Computed energy above the bulk and minimum direct gap of single layers

For 7 single layers, the energy above the bulk and minimum direct gap were calculated with r2SCAN+D3(BJ), using GPAW, and are given in the following table.

| crystal | energy above the bulk (J/m²) | minimum direct gap (eV) |
|---|---|---|
| Mo2SeS3 | 0.435 | 1.728 |
| ScAlCl6 | 0.171 | 4.356 |
| BiSb3Te3Se3 | 0.324 | 1.076 |
| Ga4TeSeS2 | 0.255 | 1.914 |
| AgBiPCl | 0.911 | 1.026 |
| WMoS4 | 0.445 | 1.850 |
| ZnSn5O6 | 0.429 | 2.969 |

Crystals with a larger minimum direct gap tend to have a lower energy above the bulk. A counterexample is provided by WMoS4 and BiSb3Te3Se3. The minimum direct gap is 1.850 eV for WMoS4 and 1.076 eV for BiSb3Te3Se3, so that of WMoS4 is larger. The energy above the bulk is 0.445 J/m² for WMoS4 and 0.324 J/m² for BiSb3Te3Se3, so that of WMoS4 is higher. The energy above the bulk ranges from 0.171 J/m² for ScAlCl6 to 0.911 J/m² for AgBiPCl.